**Computed mean nearest-neighbour distance and ionisation energy for single layers**

Listed are 13 single layers with their mean nearest-neighbour distance and ionisation energy, each calculated with optB88-vdW in CP2K.

| crystal | mean nearest-neighbour distance (Å) | ionisation energy (eV) |
|---|---|---|
| PdPtSe2S2 | 2.322 | 5.390 |
| VReS4 | 2.362 | 5.648 |
| Ti2CO2 | 1.880 | 7.125 |
| PtSeS | 2.471 | 6.054 |
| AlCuTe2 | 2.699 | 4.606 |
| HfS2 | 2.541 | 6.736 |
| Bi5SbTe9 | 3.124 | 5.524 |
| InS | 2.560 | 6.676 |
| Bi2Se3 | 2.949 | 6.160 |
| InSe | 2.691 | 6.206 |
| ZnCdCl4 | 2.531 | 8.155 |
| PbBr2 | 3.094 | 7.489 |
| WMoTe4 | 2.786 | 4.899 |

The mean nearest-neighbour distance ranges from 1.880 Å for Ti2CO2 to 3.124 Å for Bi5SbTe9. The ionisation energy does not follow the mean nearest-neighbour distance in any clear way here. The mean nearest-neighbour distance hardly separates Bi5SbTe9 from PbBr2, at 3.124 Å and 3.094 Å, while the ionisation energy does, at 5.524 eV and 7.489 eV.